### The density of states near the Fermi level and degree of spin polarisation near the Fermi level of crystals that contain oxygen

Using GPAW and the PBEsol method, we computed the density of states near the Fermi level and degree of spin polarisation near the Fermi level for 14 crystals that contain oxygen, and the table gathers them in one place. The mean atomic mass was not computed in the calculations but derived from the formula.

| crystal | structure | DOS within 0.2 eV of the Fermi level (states/eV per atom) | mean atomic mass (u) | degree of spin polarisation (%) |
|---|---|---|---|---|
| Cs2CuO2 | I4/mmm | 0.7 | 72.3 | 98.8 |
| Ba2HfRuO6 | P4/mmm | 0.4 | 65.0 | 7.5 |
| LuVO3 | cubic perovskite | 0.5 | 54.8 | 21.3 |
| KRu2BiO6 | Imm2 | 0.6 | 54.6 | 18.1 |
| Sr2VBiO6 | P4/mmm | 0.3 | 53.1 | 71.5 |
| BaY2CoO5 | Immm | 0.2 | 50.5 | 42.1 |
| MnCdO2 | P3m1 | 0.1 | 49.8 | 65.8 |
| ScFe2BiO6 | C2/m | 0.5 | 46.2 | 49.0 |
| Cu2SiPbO6 | R3 | 0.5 | 45.8 | 97.5 |
| AlFe2BiO6 | C2/m | 0.4 | 44.4 | 21.9 |
| Sr2TiRuO6 | P4/mmm | 0.3 | 42.0 | 17.4 |
| Sr2NbFeO6 | P4/mmm | 0.3 | 42.0 | 40.6 |
| MnZnO2 | P3m1 | 0.1 | 38.1 | 78.9 |
| BaTi3O6 | P4/mmm | 0.4 | 37.7 | 62.4 |

Knowing the mean atomic mass of a crystal here tells us little about its degree of spin polarisation near the Fermi level. It is worth keeping in mind that such calculations cannot tell whether every one of these crystals can be produced. Some of them are known only from theory.